Crystals of space group R3m compared by mean nearest-neighbour distance and density

For this comparison I took 10 crystals of space group R3m and calculated their mean nearest-neighbour distance and density with PET-OMAD-S, using UPET 0.3.1. No calculation lies behind the mean atomic mass. The formula fixes it.

| crystal | mean atomic mass (u) | mean nearest-neighbour distance (Å) | density (g/cm³) |
|---|---|---|---|
| Ti2TaNbC4 | 52 | 2.177 | 8.302 |
| BiP | 120 | 2.742 | 8.000 |
| Sc2GaIn2N5 | 46 | 2.232 | 6.708 |
| Ga3InSb3P | 90 | 2.526 | 5.414 |
| Si3Ge2Sn2C3 | 50 | 2.086 | 5.034 |
| AlInSbP | 74 | 2.546 | 4.565 |
| Li2ZnCdP2 | 42 | 2.485 | 4.182 |
| Si5Sn3 | 62 | 2.454 | 4.116 |
| MgZnS2 | 38 | 2.352 | 3.064 |
| Si7C | 26 | 2.176 | 2.482 |

The mean atomic mass and the mean nearest-neighbour distance largely move in step: the higher the one, the larger the other, as a rule. Ti2TaNbC4 and Li2ZnCdP2 break the pattern. With 52 u, Ti2TaNbC4 has the higher mean atomic mass (against 42 u for Li2ZnCdP2), while its mean nearest-neighbour distance of 2.177 Å is smaller than the 2.485 Å of Li2ZnCdP2.